Crystals of two elements and their Fermi velocity and density of states near the Fermi level

The Fermi velocity and density of states near the Fermi level shown here for 8 crystals of two elements were obtained by calculation, with LDA as the method and FLEUR MaX-R8.1 as the program. The structures used here were not relaxed with the same method. They had been relaxed earlier with PBEsol. The mean atomic mass is not a calculated result. It follows directly from the formula.

| crystal | mean Fermi velocity (×10⁵ m/s) | mean atomic mass (u) | DOS within 0.2 eV of the Fermi level (states/eV per atom) |
|---|---|---|---|
| TmCd (CsCl type) | 0.7 | 140.67 | 5.5 |
| MgPd3 (Cu3Au type) | 3.3 | 85.89 | 1.0 |
| TiAl (P4/mmm) | 3.7 | 37.42 | 0.9 |
| YSn3 (Fm-3m) | 6.1 | 111.26 | 0.7 |
| AuPt (R-3m) | 6.4 | 196.03 | 0.6 |
| HfPt (Cmcm) | 4.6 | 186.79 | 0.4 |
| Ga3Au (Amm2) | 10.3 | 101.53 | 0.4 |
| Cu2Au (antifluorite) | 8.8 | 108.02 | 0.3 |

- As a rule, though not a strict one, the crystals with a higher Fermi velocity are those with a lower density of states near the Fermi level.
- AuPt does not fit this tendency: its Fermi velocity is higher than that of HfPt (6.4 ×10⁵ m/s against 4.6 ×10⁵ m/s), yet its density of states near the Fermi level is higher (0.6 states/eV per atom against 0.4 states/eV per atom).
- No crystal in the table exceeds TmCd in density of states near the Fermi level, which reaches 5.5 states/eV per atom there, and none falls below Cu2Au, at 0.3 states/eV per atom.